The following data cover 9 point defects in crystals that contain antimony. Their maximum shift of a host atom and defect formation energy were calculated with PBE, using VASP.

| crystal | crystal structure | defect | max. shift of a host atom (Å) | defect formation energy (eV) |
|---|---|---|---|---|
| Ga2SbP | P-4m2 | Li interstitial, cell of 33 atoms | 0.10 | -0.1 |
| Al6SbAs5 | P3m1 | As interstitial, cell of 37 atoms | 0.97 | 2.6 |
| RuSb2 | Pnnm | N interstitial, +0.8% biaxial strain in the (001) plane, cell of 25 atoms | 0.52 | 2.5 |
| Zr4Co4BiSb3 | P-43m | Co interstitial, cell of 25 atoms | 0.08 | 1.7 |
| CoSb3 | Im-3 | Sb-on-Co antisite, cell of 32 atoms | 0.34 | 2.8 |
| Sb6Te8Se | Cm | Sb vacancy (site 1 of 6), cell of 29 atoms | 0.21 | 1.7 |
| NiSb2 | Pnnm | Sb vacancy, cell of 23 atoms | 0.19 | 1.4 |
| ScPtSb | half-Heusler | Pt-on-Sc antisite, cell of 24 atoms | 0.05 | 4.2 |
| BiSbO4 | C2/c | Bi-on-Sb antisite, cell of 36 atoms | 0.14 | 2.3 |

Within this set of crystals, the maximum shift of a host atom cannot be read off from the defect formation energy. At 4.2 eV, the defect formation energy of the Pt-on-Sc antisite in ScPtSb is the highest in the table. The defect formation energy of the Li interstitial in Ga2SbP, at -0.1 eV, is the lowest.

All defects are taken to be neutral, with energies referred to exchange of atoms with the pure elements.